# Crystals with the Heusler structure compared by lattice parameter a and minimum optical phonon frequency

For 13 crystals with the Heusler structure, lattice parameter a and minimum optical phonon frequency were calculated with PBE, using VASP. The results are collected below.

```
crystal,a (Å),min. optical phonon at Γ (cm⁻¹)
InAuSn2,7.36,38.71
AgAuPb2,7.32,48.98
Ru2ReSi,6.06,58.74
MgInSn2,7.49,61.84
ScGa2Au,6.60,77.60
LiPd2As,6.15,100.29
NbNiMo2,6.24,101.85
Zr2HfAl,6.94,111.93
AlNi2Ge,5.83,126.06
Ni2RuGe,5.85,140.41
Al2NiMo,6.04,176.99
ZnCo2Ge,5.74,181.78
TiMnCo2,5.84,213.14
```

In general, the minimum optical phonon frequency decreases as the lattice parameter a increases, though not in every case. Zr2HfAl and Ru2ReSi go against this. Zr2HfAl has the larger lattice parameter a (6.94 Å against 6.06 Å), yet its minimum optical phonon frequency, 111.93 cm⁻¹, is higher than that of Ru2ReSi, 58.74 cm⁻¹. For Ru2ReSi the lattice parameter a is 6.06 Å, for Al2NiMo it is 6.04 Å, almost the same. The minimum optical phonon frequency, by contrast, is 58.74 cm⁻¹ for Ru2ReSi and 176.99 cm⁻¹ for Al2NiMo.